**Substitution energy and change in volume per atom of indium-doped crystals**

For 12 indium-doped crystals, the table gives the substitution energy and change in volume per atom as calculated with PBE in Quantum ESPRESSO.

```json
[
  {"crystal": "TiN", "crystal structure": "rock salt", "defect": "In-doped, cell of 32 atoms", "substitution energy (eV)": 5.978, "change in volume (%)": 2.5},
  {"crystal": "AlN", "crystal structure": "zinc blende", "defect": "In-doped, cell of 54 atoms", "substitution energy (eV)": 3.530, "change in volume (%)": 1.6},
  {"crystal": "MgZrN2", "crystal structure": "R-3m", "defect": "In-doped, cell of 28 atoms", "substitution energy (eV)": 3.004, "change in volume (%)": 1.1},
  {"crystal": "MgAl3B8", "crystal structure": "P6/mmm", "defect": "In-doped, cell of 48 atoms", "substitution energy (eV)": 2.686, "change in volume (%)": 1.4},
  {"crystal": "AlRu2Mo", "crystal structure": "Heusler", "defect": "In-doped, cell of 32 atoms", "substitution energy (eV)": 1.916, "change in volume (%)": 1.4},
  {"crystal": "HfGeSn2N4", "crystal structure": "Cm", "defect": "In-doped, cell of 32 atoms", "substitution energy (eV)": 1.391, "change in volume (%)": 2.1},
  {"crystal": "Al2CdTe4", "crystal structure": "I-4", "defect": "In-doped, cell of 35 atoms", "substitution energy (eV)": 0.848, "change in volume (%)": 1.1},
  {"crystal": "ZnCdHgS3", "crystal structure": "P3m1", "defect": "In-doped, +2% biaxial strain in the (0001) plane, cell of 24 atoms", "substitution energy (eV)": 0.614, "change in volume (%)": 1.8},
  {"crystal": "MgZn4CdO6", "crystal structure": "P3m1", "defect": "In-doped, cell of 36 atoms", "substitution energy (eV)": 0.297, "change in volume (%)": 2.1},
  {"crystal": "BeSnAs2", "crystal structure": "R3m", "defect": "In-doped, cell of 28 atoms", "substitution energy (eV)": 0.146, "change in volume (%)": -0.2},
  {"crystal": "PdIrGe", "crystal structure": "P4/nmm", "defect": "In-doped, cell of 24 atoms", "substitution energy (eV)": -0.358, "change in volume (%)": 2.3},
  {"crystal": "RhO2", "crystal structure": "P4_2/mnm", "defect": "In-doped, cell of 24 atoms", "substitution energy (eV)": -0.422, "change in volume (%)": 3.3}
]
```

Of all crystals listed, In-doped RhO2 shows the largest change in volume per atom, at 3.3 %, while In-doped BeSnAs2 shows the smallest, at -0.2 %. No consistent trend links the change in volume per atom to the substitution energy among the crystals listed.